# Crystals of space group Cm: minimum optical phonon frequency, density and maximum zone-centre phonon frequency without LO shift

Each row of the table belongs to one of 10 crystals of space group Cm and gives minimum optical phonon frequency, density and maximum zone-centre phonon frequency without LO shift, calculated with rVV10 in the unnamed code.

| crystal | min. optical phonon at Γ (cm⁻¹) | density (g/cm³) | max. phonon at Γ, no LO shift (cm⁻¹) |
|---|---|---|---|
| Ge7SnTe8 | 26 | 5.7 | 149.8 |
| Bi4TeSe5 | 37 | 7.2 | 162.7 |
| Sc3BiTe2Se4 | 45 | 5.4 | 255.5 |
| ZrHf2Se4S2 | 52 | 6.1 | 285.0 |
| Ge7SnS8 | 39 | 4.0 | 304.8 |
| W3Te5S | 27 | 8.8 | 339.9 |
| NbMoS4 | 139 | 4.6 | 376.6 |
| Ge4NClF4 | 11 | 3.4 | 684.5 |
| GaB2PN2 | -86 | 3.0 | 1141.8 |
| AlB2SbN2 | -96 | 3.4 | 1150.2 |

With 8.8 g/cm³, W3Te5S has the highest density in the table, while GaB2PN2 has the lowest, 3.0 g/cm³. On the whole, the crystals with a higher maximum zone-centre phonon frequency without LO shift are those with a lower density, with some exceptions.

Against the trend, the density of W3Te5S (8.8 g/cm³) is higher than that of Ge7SnTe8 (5.7 g/cm³), even though the maximum zone-centre phonon frequency without LO shift of W3Te5S is higher, 339.9 cm⁻¹ against 149.8 cm⁻¹. The 3 crystals that contain nitrogen have a mean density of 3.3 g/cm³, the others one of 6.0 g/cm³. Where the table gives a phonon frequency below zero, that frequency is in fact imaginary, so the structure cannot be stable in this form. Not all of these crystals are known to exist outside calculations. Results of this kind do not show which ones can be made.